Calculations with r2SCAN in VASP 6.6.1 provide the distance to the site's neighbours and density of states near the Fermi level of the 18 point defects in crystals that contain carbon compiled below.

```
crystal    crystal structure                      defect  mean distance to neighbours (Å)  DOS within 0.4 eV of the Fermi level (states/eV per atom)
HfTa2C3               I4/mmm  Mn-doped, cell of 30 atoms                            2.216                                                       0.29
Nb4CN3                  Cmmm                     16.7% B                            2.227                                                       0.39
HfTiCN                   R3m  Ta-doped, cell of 28 atoms                            2.219                                                       0.29
ZrHf2CN2                I4mm                      25% Ti                            2.256                                                       0.28
Ti6CN5                  P2/m                     16.7% V                            2.111                                                       0.41
Ti3VAl2C2               P3m1                       25% N                            2.056                                                       0.44
B13C2                   R-3m                     7.69% N                            1.813                                                       0.11
TaC                NiAs type  Zr-doped, cell of 36 atoms                            2.337                                                       0.34
TaSiC2                P6_3mc  Al-doped, cell of 32 atoms                            2.031                                                       0.29
Al3InC3                P-6m2                    8.33% Sn                            2.185                                                       0.18
Zr2SnC              P6_3/mmc                      25% Sc                            2.311                                                       0.35
ZrC                rock salt  Bi-doped, cell of 32 atoms                            2.470                                                       0.22
Si4GeC3                P-43m  Ga-doped, cell of 64 atoms                            2.146                                                       0.12
Zr2NbCN2                Imm2                       25% O                            2.390                                                       0.39
Ge3C                    C2/m                    16.7% Sb                            2.231                                                       0.14
YCI                        –                25% N, sheet                            1.350                                                       0.17
MoSiC2                 P-4m2                       25% B                            2.095                                                       0.55
TaNbCN                  P3m1   S-doped, cell of 36 atoms                            2.365                                                       0.45
```

The distance to the site's neighbours shows no systematic dependence on the density of states near the Fermi level among these crystals. The mean density of states near the Fermi level is 0.41 states/eV per atom among the 3 crystals that contain niobium and 0.28 states/eV per atom among the remainder. Among the entries, the highest density of states near the Fermi level belongs to MoSiC2 with 25% B, at 0.55 states/eV per atom, and the lowest to B13C2 with 7.69% N, at 0.11 states/eV per atom.